## A survey of crystals that contain phosphorus by calculated formation energies

For 19 crystals that contain phosphorus, the formation energies listed here were calculated with PBE, using GPAW 26.7.0. As for the mean atomic mass, it follows from the formula and involves no calculation.

| crystal | structure | formation energy (eV/atom) | mean atomic mass (u) |
|---|---|---|---|
| HgRuP2 | R3m | 0.119 | 90.9 |
| CdSnBiP | R3m | -0.023 | 117.8 |
| FeCuP | P-62m | -0.052 | 50.1 |
| Ag3Bi2PS6 | P-3m1 | -0.095 | 80.4 |
| In2AsP | Pca2_1 | -0.128 | 83.9 |
| CsNaCd8P6 | Pmmm | -0.140 | 77.6 |
| AlIn3Sb3P | Pmm2 | -0.146 | 96.0 |
| In3SbP2 | C222_1 | -0.185 | 88.0 |
| Sb4P3Cl3 | Cm | -0.195 | 68.6 |
| In4AsP3 | Amm2 | -0.245 | 78.4 |
| In2AsP | I-42d | -0.253 | 83.9 |
| Cr3P | I-42m | -0.337 | 46.7 |
| Al5In3P4N4 | Cm | -0.418 | 41.2 |
| Li4CuAgP2 | R3m | -0.472 | 32.6 |
| Al6AsP5 | R3 | -0.604 | 32.6 |
| TaNbMo2P4 | Amm2 | -0.820 | 73.7 |
| LaTaP2F2 | R-3m | -1.410 | 70.0 |
| PIF4 | P4/nmm | -1.811 | 39.0 |
| Y4PS3 | Pm-3m | -2.001 | 60.3 |

As a rule, the formation energy tends to be higher where the mean atomic mass is higher. One exception is In2AsP (I-42d): its mean atomic mass is higher than that of FeCuP (83.9 u against 50.1 u), yet its formation energy, -0.253 eV/atom, is lower than that of FeCuP, -0.052 eV/atom. Between Y4PS3 and HgRuP2 lies the full spread in formation energy, from -2.001 eV/atom to 0.119 eV/atom.